Table of band gap, Debye temperature, Young's modulus and longitudinal speed of sound for crystals of space group Amm2 that contain oxygen

This entry gives the calculated band gap, Debye temperature, Young's modulus and longitudinal speed of sound for 14 crystals of space group Amm2 that contain oxygen, obtained with r2SCAN in the unnamed plane-wave code.

```
crystal     band gap (eV)  elastic Debye temperature (K)  Young's modulus (GPa)  longitudinal speed of sound (km/s)
MgTa2O6             4.279                            243                  49.69                               4.079
MgTaVO6             2.286                            304                  57.96                               4.743
MgZn2CdO4           1.167                            334                  79.35                               5.511
Mg2ZnCdO4           2.005                            362                  81.05                               5.859
ScVPb2O6            2.316                            311                  95.87                               4.234
ScTaPb2O6           3.331                            341                 139.46                               4.610
MgZr4ZnO10          4.805                            489                 153.29                               7.043
WMoO6               1.853                            453                 155.47                               6.154
MgZnSn4O10          2.060                            465                 164.26                               6.433
Sr2ZrTiO6           3.237                            525                 184.89                               6.832
MgZnGe4O10          2.627                            577                 202.46                               7.477
ZrTiAl4O10          3.628                            714                 229.49                               8.765
MgZnSi4O10          4.676                            755                 237.14                               8.978
Al4SiSnO10          4.483                            745                 259.49                               8.960
```

The Young's modulus ranges from 49.69 GPa for MgTa2O6 to 259.49 GPa for Al4SiSnO10. As a rule, the Young's modulus is higher where the Debye temperature is higher, with some exceptions. MgZn2CdO4 runs against this trend. Its Debye temperature is higher than that of ScVPb2O6 (334 K against 311 K), yet its Young's modulus is lower (79.35 GPa against 95.87 GPa). The Young's modulus drops steadily along MgZnSi4O10 237.14 GPa, MgZnGe4O10 202.46 GPa, MgZnSn4O10 164.26 GPa, where a single element descends its group.